Here we report the formation energy, mean nearest-neighbour distance and elastic constant C11 for 12 crystals that contain tantalum, all calculated with PET-OMat-S using UPET.

```
crystal,structure,formation energy (eV/atom),mean nearest-neighbour distance (Å),C11 (GPa)
TaAl2Ni,I4/mmm,-0.097,2.7551,165.2
TaAlRu2,P4/mmm,-0.653,2.6738,360.0
BaTaAl4Au4,P4mm,-0.271,2.6600,103.6
Hf3Ta2Si,P6_3/mmc,0.049,2.6500,201.4
TaCoNiRu,F-43m,-0.025,2.6074,169.0
TiTaCo3Ru3,P4mm,-0.195,2.5942,291.6
Ta2WMoP4,P3m1,-0.721,2.4935,312.9
TaCo4Mo,F-43m,-0.094,2.4885,352.8
Ta3Co2NiSi3,P3m1,-0.322,2.3961,265.3
Zr2TaC2,P6_3/mmc,-0.672,2.2575,332.4
ZrTaN2,P-3m1,-1.176,2.2533,401.0
Zr2TiTaN4,P4/mmm,-1.552,2.2378,536.9
```

As a rule, though not without exceptions, the elastic constant C11 is lower where the formation energy is higher. Compare TaCo4Mo with Ta3Co2NiSi3: TaCo4Mo has a higher formation energy (−0.094 eV/atom against −0.322 eV/atom), and still its elastic constant C11 is higher (352.8 GPa against 265.3 GPa).

Zr2TiTaN4 shows the lowest formation energy (−1.552 eV/atom), while Hf3Ta2Si shows the highest (0.049 eV/atom). The mean formation energy is −1.133 eV/atom among the 3 crystals that contain zirconium and −0.259 eV/atom among the others.